## Mean nearest-neighbour distance and formation energy of crystals that contain silicon: calculated values

I ran PET-OMat-S calculations in UPET 0.3.1 for 9 crystals that contain silicon, and the table gives their mean nearest-neighbour distance and formation energy. Mean atomic masses are taken from the formulas and are not calculated results.

| crystal | structure | mean nearest-neighbour distance (Å) | formation energy (eV/atom) | mean atomic mass (u) |
|---|---|---|---|---|
| ZrHfSi2 | Pmc2_1 | 2.60 | −0.8770 | 81.5 |
| ZrNi2PtSi4 | Pm | 2.38 | −0.5009 | 64.5 |
| ZrNb2PdSi4 | Pm | 2.51 | −0.5115 | 62.0 |
| Ti3IrSi4 | Pm | 2.49 | −0.6299 | 56.0 |
| Si6Ge3Sn2C | P1 | 2.24 | 0.1981 | 53.0 |
| Ti6SiSnB | P-6 | 2.52 | −0.5169 | 49.4 |
| Co2NiRuSi8 | Cmmm | 2.34 | −0.3851 | 41.9 |
| VSi | zinc blende | 2.40 | 0.9935 | 39.5 |
| CuSiC | half-Heusler | 2.28 | 1.3250 | 34.5 |

Of the crystals in the table, ZrHfSi2 has the largest mean nearest-neighbour distance, at 2.60 Å, and Si6Ge3Sn2C has the smallest mean nearest-neighbour distance, at 2.24 Å. Where the mean nearest-neighbour distance is larger, the formation energy is mostly lower. The tendency does not hold for VSi and Co2NiRuSi8. With 2.40 Å against 2.34 Å, VSi has the larger mean nearest-neighbour distance, but its formation energy, 0.9935 eV/atom, is higher than that of Co2NiRuSi8, −0.3851 eV/atom.

Whether each of these crystals can actually be made is not something these calculations show, and some exist only on paper.